Computed density and volume per atom of crystals of space group R-3 that contain oxygen

We calculate the density and volume per atom of 10 crystals of space group R-3 that contain oxygen with PET-MAD-S 1.6+D3(BJ) in UPET 0.3.1 and collect the values in the table below. The mean atomic mass does not come from the calculations. It follows from the formula.

```
crystal	density (g/cm³)	volume per atom (Å³)	mean atomic mass (u)
Ba3WO6	6.303	18.2	69.2
Sr3WO6	5.700	15.8	54.3
Ca3WO6	4.846	13.7	40.0
NaTaO3	6.666	12.6	50.4
La2CdNiO6	7.278	12.4	54.5
Na2MoSnO6	5.137	11.5	35.7
LiTaO3	7.185	10.9	47.2
Mg3WO6	5.447	10.8	35.3
Li8PbO6	4.432	9.0	23.9
Li8SnO6	3.523	8.5	18.0
```

The table shows a tendency for the mean atomic mass to increase with the density. LiTaO3 breaks the pattern relative to Ba3WO6. Its density is higher (7.185 g/cm³ against 6.303 g/cm³), and still its mean atomic mass is lower (47.2 u against 69.2 u). Why is Ba3WO6 less dense despite its heavier atoms? Each atom of Ba3WO6 occupies 18.2 Å³, while an atom of LiTaO3 occupies 10.9 Å³, and this larger volume outweighs the higher mass. The tendency fails again for Mg3WO6 against Ca3WO6. With 5.447 g/cm³, Mg3WO6 has a higher density than Ca3WO6 with 4.846 g/cm³, while its mean atomic mass, 35.3 u, is lower than the 40.0 u of Ca3WO6. Ca3WO6 has heavier atoms than Mg3WO6, yet it is less dense. The reason is the larger volume per atom of Ca3WO6, 13.7 Å³ compared with 10.8 Å³, and density is mass per volume. Li8SnO6 shows the lowest density, 3.523 g/cm³, and La2CdNiO6 the highest, 7.278 g/cm³. Mg3WO6 5.447 g/cm³, Ca3WO6 4.846 g/cm³, Sr3WO6 5.700 g/cm³, Ba3WO6 6.303 g/cm³: one element moves down its group, yet the density follows no single direction.